Each row gives one of 6 crystals of four elements. The columns hold the transverse speed of sound and shear modulus, as calculated with rVV10 in the unnamed plane-wave code.

```
crystal	structure	transverse speed of sound (km/s)	shear modulus (GPa)
Sb4Te4SeS	P2/m	1.876	21
SrCdPF	P4/nmm	2.351	28
CaCdPF	P4/nmm	2.325	24
As4Te4SeS	P2/m	2.001	22
Hg3Sb2S2Cl8	C2/m	1.440	10
CaAlSiH	P3m1	4.106	38
```

The shear modulus ranges from 10 GPa for Hg3Sb2S2Cl8 to 38 GPa for CaAlSiH. Sorted by transverse speed of sound, the crystals stand in exactly the same order as sorted by shear modulus. There is no exception. Averaged over the 3 crystals that contain sulfur, the shear modulus is 18 GPa. Averaged over all others, it is 30 GPa.